Table of substitution energy and maximum gap near the Fermi level for point defects in crystals that contain nitrogen

The substitution energy and maximum gap near the Fermi level below were calculated for 17 point defects in crystals that contain nitrogen with r2SCAN, using the unnamed plane-wave code.

| crystal | crystal structure | defect | substitution energy (eV) | max. gap near the Fermi level (eV) |
|---|---|---|---|---|
| Al2Ga3InN6 | P-4m2 | Sc-doped, cell of 48 atoms | −3.59 | 2.14 |
| YN | P6_3/mmc | O-doped, cell of 48 atoms | −2.85 | 1.18 |
| ScInN2 | P4/mmm | O-doped, cell of 32 atoms | −2.45 | 0.85 |
| Hf3Ge3N8 | Imm2 | O-doped, cell of 28 atoms | −2.31 | 1.16 |
| Li4HN | I4_1/a | O-doped, cell of 24 atoms | −2.31 | 2.09 |
| Sc3Ga2InN6 | Cm | O-doped, cell of 24 atoms | −2.19 | 1.81 |
| ZnSiN2 | I-42d | Al-doped, cell of 32 atoms | 0.51 | 3.61 |
| Mg2InSbN4 | Pmn2_1 | Ge-doped, cell of 32 atoms | 0.62 | 1.53 |
| CuBC4N4 | P-43m | Ag-doped, cell of 40 atoms | 1.00 | 3.42 |
| Sc2GaIn2N5 | R3m | S-doped, cell of 40 atoms | 1.85 | 1.27 |
| GeN2 | Pa-3 | B-doped, cell of 24 atoms | 1.88 | 1.74 |
| Ga2InN3 | P3m1 | Pb-doped, cell of 36 atoms | 2.45 | 0.50 |
| Al2GaInN4 | P-42m | Zn-doped, +1% biaxial strain in the (001) plane, cell of 32 atoms | 2.52 | 2.20 |
| ScAl2GaN4 | Pm | Zn-doped, cell of 32 atoms | 2.72 | 3.34 |
| MgSiN2 | Pna2_1 | Sn-doped, cell of 32 atoms | 4.17 | 4.02 |
| YScIn2N4 | R-3m | Ga-doped, cell of 32 atoms | 4.64 | 0.92 |
| TaNO | C2/m | Na-doped, cell of 48 atoms | 7.18 | 1.34 |

No clear trend connects maximum gap near the Fermi level with substitution energy in this table. The substitution energy ranges from −3.59 eV for Sc-doped Al2Ga3InN6 to 7.18 eV for Na-doped TaNO.

Each defect is neutral, and its energy counts atoms as exchanged with the pure elements.